**Young's modulus, entropy at 298 K and elastic constant C12 of crystals of space group P3m1**

The table holds calculated Young's modulus, entropy at 298 K and elastic constant C12. It covers 10 crystals of space group P3m1. The calculations used PET-OMAD-S in UPET.

```
crystal,Young's modulus (GPa),entropy at 298 K (J/(K·mol of atoms)),C12 (GPa)
GaAlSb2,66.9,37,33.35
MgCdSe2,34.7,39,42.16
Zn2CdTeS2,59.8,36,42.27
Ga3SbP2,90.4,31,42.72
MgCd2S3,45.5,33,47.58
MgZn2S3,68.9,29,49.28
Si2Ge,119.1,24,49.53
GaAlP2,108.5,25,56.02
GaB2P3,160.3,16,61.71
YScN2,141.8,19,145.93
```

The elastic constant C12 ranges from 33.35 GPa for GaAlSb2 to 145.93 GPa for YScN2. There is a negative tendency. Where the elastic constant C12 is higher, the entropy at 298 K is mostly lower. An exception: MgCdSe2 has a higher elastic constant C12 than GaAlSb2 (42.16 GPa against 33.35 GPa). Its entropy at 298 K is higher all the same (39 J/(K·mol of atoms) against 37 J/(K·mol of atoms)).